### Table of density, volume per atom and net spin moment per atom for crystals of four elements

This entry covers 9 crystals of four elements. Their density, volume per atom and net spin moment per atom were calculated with PBE+D3(BJ), using VASP. The column of mean atomic mass comes from the formula, not from the calculations.

```json
[
  {"crystal": "Nb2VWS8", "structure": "P3m1", "density (g/cm³)": 5.240, "mean atomic mass (u)": 56, "volume per atom (Å³)": 17.9, "net moment per atom (μB)": 0.1},
  {"crystal": "V3WSe4S4", "structure": "P-6m2", "density (g/cm³)": 5.986, "mean atomic mass (u)": 65, "volume per atom (Å³)": 18.1, "net moment per atom (μB)": 0.2},
  {"crystal": "ReMoSe2S2", "structure": "P3m1", "density (g/cm³)": 7.691, "mean atomic mass (u)": 84, "volume per atom (Å³)": 18.1, "net moment per atom (μB)": 0.0},
  {"crystal": "V2AsPS6", "structure": "Cm", "density (g/cm³)": 3.445, "mean atomic mass (u)": 40, "volume per atom (Å³)": 19.3, "net moment per atom (μB)": 0.4},
  {"crystal": "Sr2FeBr2O2", "structure": "I4/mmm", "density (g/cm³)": 5.158, "mean atomic mass (u)": 60, "volume per atom (Å³)": 19.4, "net moment per atom (μB)": 0.5},
  {"crystal": "TaMoTeSe3", "structure": "P3m1", "density (g/cm³)": 8.214, "mean atomic mass (u)": 107, "volume per atom (Å³)": 21.6, "net moment per atom (μB)": 0.0},
  {"crystal": "VPtTe2Se2", "structure": "Pm", "density (g/cm³)": 8.327, "mean atomic mass (u)": 110, "volume per atom (Å³)": 21.9, "net moment per atom (μB)": 0.2},
  {"crystal": "NbVSn2Se8", "structure": "P2/m", "density (g/cm³)": 6.090, "mean atomic mass (u)": 84, "volume per atom (Å³)": 23.0, "net moment per atom (μB)": 0.1},
  {"crystal": "MnBi2Te2Se2", "structure": "R-3m", "density (g/cm³)": 7.517, "mean atomic mass (u)": 127, "volume per atom (Å³)": 28.0, "net moment per atom (μB)": 0.7}
]
```

Where the mean atomic mass is higher, the volume per atom is mostly larger too. ReMoSe2S2 and Sr2FeBr2O2 do not fit the tendency. The mean atomic mass is 84 u for ReMoSe2S2 and 60 u for Sr2FeBr2O2. The volume per atom is 18.1 Å³ for ReMoSe2S2 and 19.4 Å³ for Sr2FeBr2O2, so the volume per atom of ReMoSe2S2 is smaller.

Of all entries, MnBi2Te2Se2 shows the largest volume per atom (28.0 Å³). The smallest volume per atom belongs to Nb2VWS8 (17.9 Å³). The 3 crystals that contain tellurium have a mean volume per atom of 23.8 Å³. The others have a mean of 19.3 Å³.